Mean nearest-neighbour distance and surface energy of films with (11-20) faces from calculation

In what follows, 12 films with (11-20) faces are compared by their mean nearest-neighbour distance and surface energy, all calculated with SevenNet-0 in SevenNet.

```
crystal             crystal structure   film  mean nearest-neighbour distance (Å)  surface energy (J/m²)
Nb2C(11-20)                 CdI2 type  7.8 Å                                 2.14                   2.79
Ta2BP(11-20)                     R-3m  8.3 Å                                 2.31                   2.40
Mg3ZnO4(11-20)                   R-3m  4.5 Å                                 2.04                   2.13
CoCu(11-20)                   WC type  6.1 Å                                 2.39                   1.88
ZrHf(11-20)                   WC type  6.4 Å                                 2.96                   1.58
MoB2(11-20)                    P6/mmm  9.1 Å                                 1.95                   1.13
AlInO3(11-20)                     R3c  5.2 Å                                 1.93                   0.98
MgCdSe2(11-20)                   R-3m  5.9 Å                                 2.73                   0.63
InCuO2(11-20)                    P3m1  5.2 Å                                 1.98                   0.41
NiSe(11-20)                       R3m  4.9 Å                                 2.32                   0.34
Sn2Pb3Se3S2(11-20)               R-3m  6.4 Å                                 2.77                   0.32
GaBAs2(11-20)                     R3m  7.4 Å                                 2.16                   0.30
```

Of the crystals listed, ZrHf(11-20) has the largest mean nearest-neighbour distance, 2.96 Å, and AlInO3(11-20) the smallest, 1.93 Å. Judging from this table, the surface energy says little about the mean nearest-neighbour distance.